Results for crystals of space group P-6 that contain nitrogen: volume per atom and formation energy

Below are 9 crystals of space group P-6 that contain nitrogen with their volume per atom and formation energy. All values were calculated with PBEsol using the unnamed code.

| crystal | volume per atom (Å³) | formation energy (eV/atom) |
|---|---|---|
| NbVN2 | 9.550 | -1.29 |
| TaWN2 | 11.016 | -0.81 |
| Si3Ge3N8 | 11.373 | -0.68 |
| V3Al3N8 | 12.395 | -0.92 |
| Sc3V3N8 | 14.217 | -1.09 |
| Ge3Sn3P2N6 | 17.414 | 0.22 |
| Ge3Sn3P5N3 | 19.571 | 0.36 |
| Hf3Sn3P5N3 | 22.826 | -0.26 |
| Zr3Sn3P5N3 | 23.148 | -0.27 |

The formation energy ranges from -1.29 eV/atom for NbVN2 up to 0.36 eV/atom for Ge3Sn3P5N3. The volume per atom and the formation energy mostly move together, so a larger volume per atom usually means a higher formation energy. Compare Sc3V3N8 with TaWN2. Although the volume per atom of Sc3V3N8 is larger (14.217 Å³ against 11.016 Å³), its formation energy is lower, at -1.09 eV/atom against -0.81 eV/atom. The 4 crystals that contain tin have a mean formation energy of 0.01 eV/atom, the others one of -0.96 eV/atom.